# Table of volume per atom and formation energy for crystals that contain copper

MACE was used to calculate volume per atom and formation energy at the MACE-MPA-0+D3(BJ) level for 8 crystals that contain copper, and the table reports the values obtained. Mean atomic masses are obtained from the formulas, not from the calculations.

```
crystal	volume per atom (Å³)	formation energy (eV/atom)	mean atomic mass (u)
CuSbP2Se6 (C2)	24.432	-0.1252	72.1
NaCu7O4 (P2/m)	13.418	-0.5342	44.3
CuInS2 (P-4m2)	21.114	-0.5479	60.6
TaCuN2 (R-3m)	12.470	-0.6153	68.1
ScCuBr4 (C2/m)	26.229	-1.4420	71.4
AlInCu2O4 (C2/m)	12.024	-1.6877	41.6
NbCuO3 (R-3c)	11.360	-1.9379	40.9
Y4Cu4SeS3O4 (I4mm)	15.117	-2.1137	53.1
```

On the whole, mean atomic mass follows volume per atom. Entries with a larger volume per atom mostly show a higher mean atomic mass. Compare Y4Cu4SeS3O4 (volume per atom 15.117 Å³, mean atomic mass 53.1 u) with TaCuN2 (volume per atom 12.470 Å³, mean atomic mass 68.1 u). Here the crystal with the larger volume per atom has the lower mean atomic mass.